This entry collects calculated values of the band gap and mean nearest-neighbour distance for 11 crystals of space group P-43m. All calculations were carried out in VASP 6.6.1 at the r2SCAN level.

| crystal | band gap (eV) | mean nearest-neighbour distance (Å) |
|---|---|---|
| AlB3N4 | 4.16 | 1.6392 |
| Sc3InN4 | 2.69 | 2.1177 |
| Al4Sb3P | 1.18 | 2.5235 |
| Sc3GaN4 | 2.40 | 2.0413 |
| Cu3AsS4 | 0.00 | 2.2643 |
| Si4Ge3C | 0.00 | 2.1514 |
| Be3CuS4 | 0.00 | 2.1326 |
| Ca3ZnO4 | 2.87 | 2.1123 |
| CaLi3GaTe4 | 0.97 | 2.7479 |
| VCu3Te4 | 0.75 | 2.5599 |
| Sc3AlN4 | 2.90 | 2.0020 |

No steady trend in the band gap is found through the series Sc3AlN4 2.90 eV, Sc3GaN4 2.40 eV, Sc3InN4 2.69 eV, in which one element descends its group. Crystals with a larger mean nearest-neighbour distance tend, on the whole, to have a smaller band gap. The tendency does not hold for Al4Sb3P and Be3CuS4. With a mean nearest-neighbour distance of 2.5235 Å, Al4Sb3P exceeds Be3CuS4 (2.1326 Å) in this respect, but its band gap of 1.18 eV is larger than that of Be3CuS4, which is 0.00 eV. The mean nearest-neighbour distance hardly distinguishes Be3CuS4 (2.1326 Å) from Ca3ZnO4 (2.1123 Å), whereas the band gap does, being 0.00 eV for the former and 2.87 eV for the latter. Separating the 4 crystals that contain nitrogen from the others gives mean band gap values of 3.04 eV and 0.82 eV respectively.